For 8 crystals that contain caesium, we calculated the band gaps with PBEsol, using VASP 6.6.1. The results are collected in the table. Before these calculations, the structures had been relaxed with another method, r2SCAN. The column with the mean atomic mass was not calculated in the simulations but taken from the formula of each crystal.

```
crystal            mean atomic mass (u)  band gap (eV)
Cs2RbBiF6 (Fm-3m)                  67.4            4.7
CsCSN (Pnma)                       47.7            4.3
CsLiZnF4 (P4/mmm)                  40.2            3.9
Cs3TaO8 (I-42m)                    59.0            3.1
Cs2TaAgS4 (Fddd)                   85.4            2.5
CsGeCl3 (R3m)                      62.4            1.9
CsMnI3 (P6_3/mmc)                 113.7            1.8
Cs2PdI6 (I4/mmm)                  126.0            0.5
```

Of all crystals in the table, Cs2RbBiF6 has the largest band gap (4.7 eV), and Cs2PdI6 has the smallest band gap (0.5 eV). As a tendency, a crystal with a higher mean atomic mass has a smaller band gap. One exception is Cs2RbBiF6, whose mean atomic mass of 67.4 u is higher than the 40.2 u of CsLiZnF4, whilst its band gap, 4.7 eV, is larger than 3.9 eV.